# Computed mean nearest-neighbour distance and surface energy for films with (110) faces

The mean nearest-neighbour distance and surface energy of 19 films with (110) faces were computed with PET-MAD-S 1.6. UPET 0.3.1 was used for all runs, and the table shows the results.

| crystal | crystal structure | film | mean nearest-neighbour distance (Å) | surface energy (J/m²) |
|---|---|---|---|---|
| Hg2TeSe(110) | Pmc2_1 | 11.6 Å | 2.68 | 0.2 |
| CsKSiF6(110) | F-43m | 9.1 Å | 1.96 | 0.2 |
| Na2Se3(110) | Cmc2_1 | 11.6 Å | 2.63 | 0.2 |
| NaBr(110) | rock salt | 6.4 Å | 2.92 | 0.3 |
| NaCl(110) | rock salt | 15.8 Å | 2.75 | 0.4 |
| ZnS(110) | zinc blende | 9.5 Å | 2.29 | 0.5 |
| Sn(110) | I4_1/amd | 8.4 Å | 2.97 | 0.6 |
| BaTe(110) | rock salt | 22.6 Å | 3.46 | 0.6 |
| BeSnAs2(110) | I-42d | 4.0 Å | 2.29 | 0.7 |
| Si2GeC(110) | Pmc2_1 | 12.0 Å | 1.99 | 0.9 |
| AlP(110) | zinc blende | 9.7 Å | 2.34 | 1.0 |
| TiAu4(110) | I4/m | 13.6 Å | 2.80 | 1.3 |
| Zn2PdPt(110) | Pmmm | 4.4 Å | 2.61 | 1.4 |
| AlNi(110) | CsCl type | 16.4 Å | 2.45 | 1.6 |
| ZrAg(110) | P4/nmm | 9.7 Å | 2.88 | 1.7 |
| TiTaSi4(110) | F222 | 4.2 Å | 2.47 | 2.1 |
| Al3Ru2(110) | I4/mmm | 4.3 Å | 2.54 | 2.2 |
| Ta(110) | bcc | 4.6 Å | 2.69 | 2.5 |
| W2MoSi6(110) | Fmmm | 3.9 Å | 2.37 | 2.6 |

Of all crystals in the table, BaTe(110) has the largest mean nearest-neighbour distance and CsKSiF6(110) the smallest. In this table, the surface energy and the mean nearest-neighbour distance show no clear relation.